Crystals that contain phosphorus: formation energy and net spin moment per atom

The table below gives the formation energy and net spin moment per atom of 9 crystals that contain phosphorus, calculated with PBEsol in VASP. Mean atomic masses are included for reference. They are fixed by the composition and do not come from the calculations.

| crystal | structure | formation energy (eV/atom) | net moment per atom (μB) | mean atomic mass (u) |
|---|---|---|---|---|
| MnNiB2P2 | Pm | −0.103 | 0.3 | 32.87 |
| Na2Mn3P2Cl2 | C2/c | −0.396 | 0.9 | 38.18 |
| CeAg2P2 | P4/nmm | −0.403 | 0.2 | 83.56 |
| Fe2P | P-62m | −0.563 | 0.9 | 47.55 |
| MnFeP | P4/nmm | −0.597 | 0.0 | 47.25 |
| EuZn2P2 | P-3m1 | −0.761 | 1.4 | 68.93 |
| MnAsPO6 | P312 | −1.673 | 0.6 | 28.54 |
| V2AsPO8 | I-4 | −1.885 | 0.3 | 27.98 |
| KCrP2O7 | C2 | −2.256 | 0.3 | 24.09 |

The largest net spin moment per atom in the table belongs to EuZn2P2 (1.4 μB). The smallest net spin moment per atom belongs to MnFeP (0.0 μB). The mean atomic mass and the net spin moment per atom do not appear to be related in any consistent way here.